**Crystals that contain boron: band gap and volume per atom**

Calculated band gap and volume per atom for 6 crystals that contain boron. Method: LDA. Code: Quantum ESPRESSO 7.5.

| crystal | structure | band gap (eV) | volume per atom (Å³) |
|---|---|---|---|
| V5SiB2 | I4/mcm | 0.00 | 10.7 |
| GaBSbAs | Pmm2 | 0.00 | 19.7 |
| B6P | R-3m | 2.43 | 8.5 |
| BN | P6_3/mmc | 3.43 | 8.7 |
| CuBSe2 | I-42d | 1.33 | 16.1 |
| BAs | P-6m2 | 0.47 | 17.7 |

Trend: larger volume per atom, smaller band gap. It holds for most rows, not all. BAs is an exception with respect to V5SiB2. Its volume per atom is larger (17.7 Å³ against 10.7 Å³), but its band gap is larger (0.47 eV against 0.00 eV).